The change in volume per atom and distance to the site's neighbours shown here for 13 cadmium-doped crystals come from PET-OMAD-S calculations run in UPET.

```
crystal,crystal structure,defect,change in volume (%),mean distance to neighbours (Å)
GaB2As3,P3m1,"Cd-doped, cell of 48 atoms",3.1,2.4744
MoP,WC type,"Cd-doped, cell of 36 atoms",1.9,2.5603
Zn2TeSe,P3m1,"Cd-doped, cell of 36 atoms",1.2,2.6849
NbAlRu2,Heusler,"Cd-doped, cell of 32 atoms",1.0,2.7211
ZnTe,zinc blende,"Cd-doped, cell of 32 atoms",1.3,2.7758
Mo,bcc,"Cd-doped, cell of 32 atoms",0.6,2.7832
TiTaAl4,Amm2,"Cd-doped, cell of 36 atoms",0.7,2.8357
Ta2Ga3,P4/m,"Cd-doped, cell of 30 atoms",0.8,2.8743
HgPd,P4/mmm,"Cd-doped, cell of 32 atoms",-0.2,2.8818
Al5Ag,C2/m,"Cd-doped, cell of 36 atoms",0.9,2.8917
Nb2GaC,P6_3/mmc,"Cd-doped, cell of 32 atoms",1.0,3.0008
CaRh2,cubic Laves,"Cd-doped, cell of 24 atoms",-1.0,3.0721
MgIn7,Fm-3m,"Cd-doped, cell of 32 atoms",0.3,3.2785
```

Of all entries, Cd-doped GaB2As3 has the largest change in volume per atom, at 3.1 %, and Cd-doped CaRh2 the smallest, at -1.0 %. Crystals with a larger change in volume per atom mostly have a smaller distance to the site's neighbours. Not every pair follows this. For Cd-doped Nb2GaC, the change in volume per atom is larger than for Cd-doped Mo (1.0 % against 0.6 %), but the distance to the site's neighbours is larger (3.0008 Å against 2.7832 Å). A mean change in volume per atom of 1.6 % is found for the 3 crystals that contain gallium, against 0.7 % for the others.